## A look at lattice parameter c, transverse speed of sound and elastic constant C13 across crystals of space group R3 that contain silicon

So what's in the table: 6 crystals of space group R3 that contain silicon, with lattice parameter c, transverse speed of sound and elastic constant C13 for each, worked out using r2SCAN in VASP.

| crystal | c (Å) | transverse speed of sound (km/s) | C13 (GPa) |
|---|---|---|---|
| Si13Sn | 9.5531 | 4.86 | 40.3 |
| Si13Ge | 9.4461 | 5.18 | 41.3 |
| Co3PtSi4 | 7.8900 | 3.18 | 171.1 |
| Co3PdSi4 | 7.8867 | 3.61 | 158.5 |
| Co3IrSi4 | 7.7988 | 3.51 | 173.8 |
| Co3NiSi4 | 7.6417 | 4.20 | 152.8 |

Co3IrSi4 has the highest elastic constant C13 here, 173.8 GPa. At the other end is Si13Sn, with 40.3 GPa. Crystals with a higher elastic constant C13 mostly have a lower transverse speed of sound. One exception is Si13Ge against Si13Sn: Si13Ge has the higher elastic constant C13 (41.3 GPa versus 40.3 GPa), but its transverse speed of sound is higher, 5.18 km/s versus 4.86 km/s. Here's a clean series where only one element changes down the group: Co3NiSi4 152.8 GPa, Co3PdSi4 158.5 GPa, Co3PtSi4 171.1 GPa. Elastic constant C13 climbs at each step.